Using PBEsol in VASP, we calculated the transverse speed of sound and shear modulus of 10 crystals of space group P4/mmm, and the results are listed below.

| crystal | transverse speed of sound (km/s) | shear modulus (GPa) |
|---|---|---|
| SrCa | 1.7 | 6.82 |
| Pb4TeSe2S | 1.9 | 28.80 |
| MgPt2W | 2.6 | 108.58 |
| Sr2SeO | 2.9 | 37.70 |
| AlCuRh2 | 3.0 | 88.79 |
| TaPbNO2 | 3.2 | 113.22 |
| NbPtRu2 | 3.5 | 173.67 |
| MgZr2P3Cl | 3.6 | 50.66 |
| WTeO6 | 4.6 | 133.10 |
| ZrMoC2 | 4.9 | 189.02 |

Crystals with a higher transverse speed of sound tend to have a higher shear modulus as well, though there are exceptions. Exceptions exist. Take MgZr2P3Cl: its transverse speed of sound, 3.6 km/s, is higher than that of MgPt2W, 2.6 km/s. Yet its shear modulus, 50.66 GPa, is lower than that of MgPt2W, 108.58 GPa. Of all entries, ZrMoC2 has the highest shear modulus at 189.02 GPa, and SrCa has the lowest shear modulus at 6.82 GPa.